A table of crystals that contain niobium with their density, volume per atom and formation energy

We consider 7 crystals that contain niobium. Their density, volume per atom and formation energy, given in the table, are results of r2SCAN calculations carried out in VASP. It should be kept in mind that the mean atomic mass follows from the formula alone and is not a computed result.

```
crystal           density (g/cm³)  volume per atom (Å³)  formation energy (eV/atom)  mean atomic mass (u)
Nb6InPt (P-4m2)              10.0                  17.9                       -0.27                108.42
Nb6AlGa (Pm-3)                7.9                  17.3                       -0.24                 81.77
TiTaNbAl9 (Fmm2)              5.0                  15.7                       -0.44                 47.05
NbInO4 (I-4m2)                5.4                  14.0                       -2.47                 45.29
CaNbO3 (R-3c)                 4.9                  12.4                       -3.09                 36.20
NbAlC2 (P4/mmm)               5.7                  10.5                       -0.18                 35.98
NbVO4 (P-42_1m)               5.2                  11.0                       -2.87                 34.64
```

Among these crystals, Nb6InPt has the largest volume per atom and NbAlC2 the smallest. A general tendency may be observed here: the larger the volume per atom, the higher, as a rule, the mean atomic mass. The tendency does not hold in every case. Compare NbVO4 and NbAlC2: the former has the larger volume per atom (11.0 Å³ against 10.5 Å³), but its mean atomic mass is lower (34.64 u against 35.98 u). Averaged over the 3 crystals that contain oxygen, the volume per atom is 12.5 Å³. For the remaining crystals the mean is 15.3 Å³.